Calculations with PBE in GPAW supply the mean nearest-neighbour distance and formation energy of the 9 crystals of space group Immm gathered in the following table.

```
crystal	mean nearest-neighbour distance (Å)	formation energy (eV/atom)
InAgBi2	3.01	0.1029
AlSb	2.85	0.0530
YAl6Cu6	2.61	-0.3625
Al2Ni	2.55	-0.3925
Ga4W	2.48	0.2574
Zr2InN3	2.31	-0.8964
Ta2NbC3	2.23	-0.6533
Mg2CdO3	2.14	-2.0507
HfSi2SnO8	1.86	-2.3821
```

With 0.2574 eV/atom, Ga4W has the highest formation energy in the table, and HfSi2SnO8 has the lowest, at -2.3821 eV/atom. Crystals with a higher formation energy mostly have a larger mean nearest-neighbour distance as well. One exception is Ga4W: its formation energy is higher than that of AlSb (0.2574 eV/atom against 0.0530 eV/atom), yet its mean nearest-neighbour distance, 2.48 Å, is smaller than that of AlSb, 2.85 Å.